For 6 crystals that contain lithium I ran WC calculations in FLEUR MaX-R8.1. The table gives the resulting effective hole mass, band gap and effective electron mass. All structures had been relaxed with PBEsol first.

```
crystal            hole mass (mₑ)  band gap (eV)  electron mass (mₑ)
Li5AgCl6 (P-3m1)             3.47          3.237               0.723
LiYSe2 (R-3m)                0.60          1.344               0.401
NaLi7Se4 (P-43m)             0.62          2.916               0.396
Li9PN2 (R-3m)                1.12          0.966               0.360
NaLi2P (Heusler)             0.36          1.394               0.312
NaLi2Sb (Heusler)            0.24          0.720               0.268
```

The band gap is largest for Li5AgCl6, with 3.237 eV, and smallest for NaLi2Sb, with 0.720 eV. Where the band gap is larger, the effective electron mass is mostly larger as well. One exception: NaLi7Se4 has a larger band gap than LiYSe2, 2.916 eV against 1.344 eV, but its effective electron mass is smaller, 0.396 mₑ against 0.401 mₑ.